### Table: volume per atom and elastic constant C11 of crystals that contain sodium

This table holds the calculated volume per atom and elastic constant C11 of 6 crystals that contain sodium. The calculations were done in VASP at the PBE+D3(BJ) level. No calculation is involved in the mean atomic mass. It is fixed by the formula.

| crystal | volume per atom (Å³) | mean atomic mass (u) | C11 (GPa) |
|---|---|---|---|
| NaCdP (P6_3mc) | 24.3 | 55 | 98.00 |
| NaInI4 (P3m1) | 34.7 | 108 | 24.79 |
| Cs2NaGaF6 (Fm-3m) | 16.8 | 47 | 56.69 |
| NaInBr4 (P3m1) | 27.6 | 76 | 36.97 |
| NaMgF3 (cubic perovskite) | 12.0 | 21 | 156.90 |
| Na3HI2 (P4/mmm) | 30.8 | 54 | 30.13 |

Crystals with a larger volume per atom mostly have a lower elastic constant C11. NaCdP and Cs2NaGaF6 go against this tendency. With a volume per atom of 24.3 Å³, NaCdP is above Cs2NaGaF6 (16.8 Å³), while the elastic constant C11 of NaCdP, 98.00 GPa, is higher than that of Cs2NaGaF6, 56.69 GPa.